### Crystals of space group P-6m2 that contain tin and their lattice parameter a, longitudinal speed of sound, Debye temperature and density

The table below lists the lattice parameter a, longitudinal speed of sound, Debye temperature and density of 9 crystals of space group P-6m2 that contain tin, as calculated with r2SCAN in VASP.

| crystal | a (Å) | longitudinal speed of sound (km/s) | elastic Debye temperature (K) | density (g/cm³) |
|---|---|---|---|---|
| InAu2Sn | 4.288 | 3.2 | 165.9 | 11.57 |
| Sn2SbI | 4.349 | 3.0 | 165.5 | 5.89 |
| Sn2SbBr | 4.315 | 3.1 | 168.5 | 5.68 |
| Sn2SbCl | 4.321 | 3.2 | 164.7 | 5.36 |
| CsSn2AsBr2 | 4.279 | 3.1 | 161.4 | 4.96 |
| BaAlSn | 4.641 | 4.1 | 260.4 | 4.82 |
| KSn2AsBr2 | 4.219 | 3.2 | 175.1 | 4.54 |
| SiSn | 4.232 | 5.1 | 334.5 | 4.49 |
| KSnPBr2 | 4.380 | 3.6 | 195.3 | 3.62 |

- SiSn shows the highest longitudinal speed of sound in the table (5.1 km/s), while the lowest belongs to Sn2SbI (3.0 km/s).
- On the whole, the crystals with the higher longitudinal speed of sound are also those with the higher Debye temperature.
- Compare Sn2SbCl with Sn2SbBr. The longitudinal speed of sound is higher for Sn2SbCl (3.2 km/s, against 3.1 km/s), while the Debye temperature of Sn2SbCl is lower (164.7 K, against 168.5 K).
- A mean longitudinal speed of sound of 3.1 km/s is found for the 3 crystals that contain antimony, compared with 3.7 km/s for the rest.